Mean nearest-neighbour distance and density for crystals that contain nitrogen

We calculated the mean nearest-neighbour distance and density of 18 crystals that contain nitrogen with PET-OMat-S, using UPET. The values are collected below. The column for mean atomic mass is taken from the formula of each crystal rather than calculated.

| crystal | structure | mean nearest-neighbour distance (Å) | density (g/cm³) | mean atomic mass (u) |
|---|---|---|---|---|
| ZrHf3CN | Amm2 | 2.260 | 11.214 | 109 |
| TaW3Mo2N6 | P3m1 | 2.190 | 13.402 | 84 |
| TiWN | Pmn2_1 | 2.084 | 11.162 | 82 |
| TiTaNb5N7 | I4mm | 2.176 | 8.667 | 57 |
| Nb3CN2 | C2/m | 2.200 | 7.836 | 53 |
| V5W2N7 | P-6m2 | 2.098 | 9.326 | 51 |
| ScGaIn2N4 | P-42m | 2.062 | 5.692 | 50 |
| In5B2N7 | R3m | 1.912 | 6.220 | 50 |
| ZrTi2TaVN5 | Imm2 | 2.142 | 7.902 | 49 |
| SiGe2Sn3N8 | Pm | 1.877 | 5.258 | 46 |
| Al2InAsN2 | I-4m2 | 2.088 | 4.704 | 45 |
| Sc4In3N7 | Cm | 2.256 | 6.058 | 44 |
| SiGeSnN4 | Cm | 1.944 | 6.090 | 39 |
| ZrHfSi4N6 | P3m1 | 1.981 | 6.059 | 39 |
| ZrCr3CN3 | P3m1 | 2.064 | 6.693 | 38 |
| CrN | rock salt | 2.064 | 6.232 | 33 |
| B4AsN3 | Cm | 1.629 | 4.311 | 20 |
| Na2PC2N | Pmm2 | 1.808 | 1.580 | 19 |

- Across the table the density ranges from 1.580 g/cm³ for Na2PC2N to 13.402 g/cm³ for TaW3Mo2N6.
- There is a general tendency for the density to be higher in crystals where the mean atomic mass is higher.
- ScGaIn2N4 goes against this tendency. Its mean atomic mass is higher than that of ZrCr3CN3 (50 u against 38 u), yet its density is lower (5.692 g/cm³ against 6.693 g/cm³).
- The lower density of ScGaIn2N4 comes from the space its atoms occupy. Its volume per atom is 14.598 Å³, compared with 9.342 Å³ for ZrCr3CN3, and this outweighs its heavier atoms.
- The 3 crystals that contain tungsten have a mean density of 11.297 g/cm³, the others one of 6.301 g/cm³.